# Calculated maximum atomic spin moments for crystals that contain nickel

The table listed the maximum atomic spin moments of 12 crystals that contain nickel, calculated with PW91 in FLEUR MaX-R8.1. The geometries used here came from an earlier relaxation with PBEsol. Unlike the other columns, the mean atomic mass was derived from the formula rather than calculated.

| crystal | structure | mean atomic mass (u) | max. spin moment of an atom (μB) |
|---|---|---|---|
| Ni2Pd | P-6m2 | 74.6 | 0.8 |
| MnFe2Ni5Pd4 | Pmm2 | 73.8 | 3.5 |
| MnNi2Sn | Heusler | 72.8 | 3.5 |
| Co2NiPtSi2Ge2 | Pmm2 | 71.6 | 0.5 |
| CoNi2Pd | P2/m | 70.7 | 1.8 |
| Fe2Ni9Pt | P4/mmm | 69.6 | 2.8 |
| MnNi2Ge | Heusler | 61.2 | 3.3 |
| NiCu | R-3m | 61.1 | 0.0 |
| Fe2Co5Ni | P4/mmm | 58.1 | 2.4 |
| Fe6CoNi | Amm2 | 56.6 | 2.6 |
| MnNi2Si | Heusler | 50.1 | 3.1 |
| MnNi2Si | P4_2/mmc | 50.1 | 3.1 |

The series MnNi2Si (Heusler) 3.1 μB, MnNi2Ge 3.3 μB, MnNi2Sn 3.5 μB showed the maximum atomic spin moment increasing steadily as one element moved down its group. Between the maximum atomic spin moment and the mean atomic mass, the table revealed no consistent tendency.